Formation energy and mean nearest-neighbour distance for a set of crystals that contain germanium

The table below lists the formation energy and mean nearest-neighbour distance of 9 crystals that contain germanium, calculated with SevenNet-0 in SevenNet 0.13.0. The column for mean atomic mass follows from each formula and is not an output of the calculations.

```
crystal      structure  mean atomic mass (u)  formation energy (eV/atom)  mean nearest-neighbour distance (Å)
Si2GeO6             C2                    25                      -2.434                                1.644
ZnGeN2          Pna2_1                    42                      -0.243                                1.919
HfNb2GeO8           Cm                    47                      -2.523                                1.922
GeSnS2O2          Cmmm                    48                      -0.755                                2.158
Ge3C2             Imm2                    48                       0.467                                2.039
ZrHf2GeO8         P2/m                    54                      -3.003                                2.020
Ni4SiGe         Pmn2_1                    56                      -0.441                                2.359
Zr3Cu4Ge2        P-62m                    75                      -0.481                                2.555
La2AuSi3Ge3       Amm2                    86                      -0.430                                2.612
```

As a general tendency, a higher mean atomic mass goes with a larger mean nearest-neighbour distance in this table. Against the tendency, ZrHf2GeO8 shows a higher mean atomic mass than GeSnS2O2 (54 u vs. 48 u), while its mean nearest-neighbour distance is smaller (2.020 Å vs. 2.158 Å). Mean nearest-neighbour distance ranges from 1.644 Å for Si2GeO6 up to 2.612 Å for La2AuSi3Ge3.